**Calculated bulk modulus and mean nearest-neighbour distance for crystals of space group R-3m**

We run PET-OMAD-S calculations in UPET 0.3.1 on 13 crystals of space group R-3m and collect their bulk modulus and mean nearest-neighbour distance in the table below.

```json
[
  {"crystal": "TaMo2B6", "bulk modulus (GPa)": 286.80, "mean nearest-neighbour distance (Å)": 1.9603},
  {"crystal": "Ti2TaB6", "bulk modulus (GPa)": 242.02, "mean nearest-neighbour distance (Å)": 1.9558},
  {"crystal": "Zr2TaB6", "bulk modulus (GPa)": 229.87, "mean nearest-neighbour distance (Å)": 2.0240},
  {"crystal": "Zr3Hf2C5", "bulk modulus (GPa)": 226.90, "mean nearest-neighbour distance (Å)": 2.3175},
  {"crystal": "Ta3Al4C6", "bulk modulus (GPa)": 220.61, "mean nearest-neighbour distance (Å)": 2.0586},
  {"crystal": "Zn2GaIn3O8", "bulk modulus (GPa)": 153.08, "mean nearest-neighbour distance (Å)": 2.0398},
  {"crystal": "Cd4TeS3", "bulk modulus (GPa)": 71.18, "mean nearest-neighbour distance (Å)": 2.7383},
  {"crystal": "Sn2NCl", "bulk modulus (GPa)": 60.08, "mean nearest-neighbour distance (Å)": 2.6144},
  {"crystal": "SrSi2", "bulk modulus (GPa)": 55.72, "mean nearest-neighbour distance (Å)": 2.6951},
  {"crystal": "PbSnS2", "bulk modulus (GPa)": 54.41, "mean nearest-neighbour distance (Å)": 2.8922},
  {"crystal": "Sn2TeS", "bulk modulus (GPa)": 51.87, "mean nearest-neighbour distance (Å)": 2.9554},
  {"crystal": "Mg4TlSb", "bulk modulus (GPa)": 42.20, "mean nearest-neighbour distance (Å)": 2.8466},
  {"crystal": "LuTlSe2", "bulk modulus (GPa)": 40.62, "mean nearest-neighbour distance (Å)": 2.9127}
]
```

The table shows a clear tendency. Crystals whose mean nearest-neighbour distance is larger mostly have a bulk modulus that is lower. Zr3Hf2C5 breaks this: its mean nearest-neighbour distance is 2.3175 Å against 2.0398 Å for Zn2GaIn3O8, so it has the larger mean nearest-neighbour distance, yet its bulk modulus of 226.90 GPa is higher than the 153.08 GPa of Zn2GaIn3O8.